### Table of density of states near the Fermi level and work function for films that contain germanium

The values below are density of states near the Fermi level and work function of 6 films that contain germanium, computed with PBEsol as implemented in VASP.

```
crystal         crystal structure                     film  DOS within 0.2 eV of the Fermi level (states/eV per atom)  work function (eV)
Ti2SiGe(100)                 C2/m                    4.4 Å                                                      0.522                3.69
Ge2SnPb2C(100)              I-4m2                    6.2 Å                                                      0.428                4.12
Ge5C3(010)                     Cm                    8.4 Å                                                      0.179                4.39
Ni2SiGe(010)               P2_1/m                    5.0 Å                                                      0.502                4.62
Pt2SiGe(001)                    –  11 Å, Si at the surface                                                      0.382                4.69
MoSiGe(100)                  Pnma                    9.3 Å                                                      0.526                4.97
```

The data give no sign of a clear connection between work function and density of states near the Fermi level. The largest work function in the table belongs to MoSiGe(100) (4.97 eV), the smallest to Ti2SiGe(100) (3.69 eV).